### Crystals that contain aluminium: volume per atom, maximum zone-centre phonon frequency without LO shift and shear modulus

This table contains calculated values of volume per atom, maximum zone-centre phonon frequency without LO shift and shear modulus for 10 crystals that contain aluminium. The calculations used PET-OMAD-S and were carried out in UPET 0.3.1.

| crystal | volume per atom (Å³) | max. phonon at Γ, no LO shift (cm⁻¹) | shear modulus (GPa) |
|---|---|---|---|
| AlGa4N5 (R3m) | 11.204 | 759 | 102.15 |
| AlW2N3 (P3m1) | 11.210 | 959 | 68.01 |
| MgZrAl4N6 (Cm) | 11.496 | 742 | 84.93 |
| BaAl2C2 (P-3m1) | 15.124 | 514 | 76.47 |
| Nb6AlP (Pm-3) | 16.321 | 299 | 65.06 |
| AlIn2AsN2 (I-4m2) | 16.834 | 552 | 28.22 |
| Mg2Al5 (C2/m) | 17.718 | 296 | 26.98 |
| AlAuTe2 (R-3m) | 23.523 | 223 | 24.50 |
| Al2Ga3Sb3P2 (R3m) | 24.987 | 413 | 30.02 |
| Al4Sb3P (P-43m) | 26.679 | 362 | 29.60 |

In general, where the volume per atom is larger, the shear modulus is lower. Compare Al2Ga3Sb3P2 (volume per atom 24.987 Å³, shear modulus 30.02 GPa) with AlIn2AsN2 (volume per atom 16.834 Å³, shear modulus 28.22 GPa). Here the crystal with the larger volume per atom has the higher shear modulus. Mean shear modulus: 70.83 GPa for the 4 crystals that contain nitrogen, 42.11 GPa for the remaining crystals. The largest value of shear modulus is found for AlGa4N5, the smallest for AlAuTe2. The two values are 102.15 GPa and 24.50 GPa.